## Crystals of space group Pm-3m compared by volume per atom and density

This table covers 11 crystals of space group Pm-3m. Their volume per atom and density were calculated in the unnamed code at the PBE level. Mean atomic mass is set by the formula alone and is not a calculated quantity.

| crystal | volume per atom (Å³) | mean atomic mass (u) | density (g/cm³) |
|---|---|---|---|
| Hf5S3 | 19.7 | 123.58 | 10.398 |
| Pt2H3 | 13.0 | 78.64 | 10.073 |
| Ag3WS4 | 17.7 | 79.46 | 7.463 |
| Mo3P4 | 16.0 | 58.82 | 6.089 |
| La2O3 | 19.2 | 65.16 | 5.633 |
| In4Sb | 34.8 | 116.21 | 5.549 |
| Sn3Se2 | 33.8 | 102.81 | 5.048 |
| Ba3P5 | 31.0 | 70.86 | 3.792 |
| Cs4Zn | 94.0 | 119.40 | 2.109 |
| Na3VS | 34.9 | 30.39 | 1.447 |
| K4Ag | 82.1 | 52.85 | 1.069 |

Of all entries, Hf5S3 has the highest density, at 10.398 g/cm³, and K4Ag the lowest, at 1.069 g/cm³. As the volume per atom rises, the density mostly drops, though not in every case.

Compare Hf5S3 and Mo3P4: Hf5S3 has the larger volume per atom, 19.7 Å³ against 16.0 Å³, yet its density of 10.398 g/cm³ is higher than the 6.089 g/cm³ found for Mo3P4. For Hf5S3 the larger volume per atom is outweighed by heavier atoms, 123.58 u on average against 58.82 u for Mo3P4, so Hf5S3 ends up the denser of the two.